### Calculated values of mean nearest-neighbour distance, minimum optical phonon frequency and maximum zone-centre phonon frequency without LO shift for crystals of the NiAs type that contain nitrogen

I ran PET-MAD-S 1.6 calculations in UPET 0.3.1 for 7 crystals of the NiAs type that contain nitrogen, and the table gives the mean nearest-neighbour distance, minimum optical phonon frequency and maximum zone-centre phonon frequency without LO shift that came out of them. The mean atomic mass is not a result of the calculations. It follows from the formula.

\begin{tabular}{lrrrr}
\hline
crystal & mean nearest-neighbour distance (Å) & mean atomic mass (u) & min. optical phonon at Γ (cm⁻¹) & max. phonon at Γ, no LO shift (cm⁻¹) \\
\hline
AlN & 2.032 & 20.49 & 202.0 & 780 \\
TiN & 2.148 & 30.94 & 239.2 & 718 \\
TaN & 2.209 & 97.48 & 126.8 & 673 \\
NbN & 2.215 & 53.46 & 174.8 & 663 \\
MoN & 2.170 & 54.98 & 155.2 & 635 \\
HfN & 2.294 & 96.25 & 131.8 & 631 \\
ZrN & 2.294 & 52.62 & 169.5 & 629 \\
\hline
\end{tabular}

Crystals with a higher maximum zone-centre phonon frequency without LO shift mostly have a smaller mean nearest-neighbour distance. TaN and MoN go against this: with 673 cm⁻¹ against 635 cm⁻¹, TaN has the higher maximum zone-centre phonon frequency without LO shift, while its mean nearest-neighbour distance (2.209 Å) is larger than that of MoN (2.170 Å).